**Computed density and volume per atom of selected crystals of three elements**

The density and volume per atom of 15 crystals of three elements were calculated with MACE-MPA-0, using MACE, and are collected in the table. The mean atomic mass follows from the formula alone and was not calculated.

```
crystal   structure  mean atomic mass (u)  density (g/cm³)  volume per atom (Å³)
TlPbI3         Cmcm                 158.5            6.008                  43.8
Zr4Hf3Pb       Pmm2                 138.4            9.933                  23.1
In3Sb2N       I-4m2                 100.3            6.002                  27.8
Sr2Bi2O5     P2_1/c                  74.8            6.801                  18.3
HfSnO4           Cm                  60.2            6.824                  14.6
K2PtCl6       Fm-3m                  54.0            3.155                  28.4
SrZrO3          R3m                  45.4            5.068                  14.9
Al3InS6          Cm                  38.8            3.131                  20.6
Ga2GeO5        C2/c                  36.5            5.301                  11.4
InBO3          Pmmn                  34.7            4.983                  11.6
SrMg2O3        Immm                  30.7            4.054                  12.6
SrMgO4         I422                  29.3            4.074                  12.0
CaVO3          Cmcm                  27.8            2.631                  17.6
Si2GeO6        C222                  25.0            2.796                  14.8
Li2TiO3        C2/c                  18.3            3.385                   9.0
```

With 9.933 g/cm³, Zr4Hf3Pb shows the highest density of the crystals listed, whereas CaVO3 shows the lowest density, 2.631 g/cm³. Across the table, mean atomic mass and density tend to increase together: crystals with a higher mean atomic mass mostly have a higher density. Comparing K2PtCl6 with InBO3 gives a counterexample. The mean atomic mass of K2PtCl6 (54.0 u) exceeds that of InBO3 (34.7 u), while the density of K2PtCl6 (3.155 g/cm³) is lower than that of InBO3 (4.983 g/cm³). Although its atoms are heavier, K2PtCl6 is the less dense of the two, because they take up more room, 28.4 Å³ per atom against 11.6 Å³ for InBO3. As density is the mean atomic mass divided by the volume per atom, this accounts fully for the difference. Likewise, Al3InS6 has a higher mean atomic mass than SrMgO4 (38.8 u and 29.3 u, respectively), while the density of Al3InS6 (3.131 g/cm³) is lower than that of SrMgO4 (4.074 g/cm³). The volume per atom is 20.6 Å³ for Al3InS6 and 12.0 Å³ for SrMgO4. This difference outweighs the heavier atoms of Al3InS6, which is why Al3InS6 is the less dense crystal.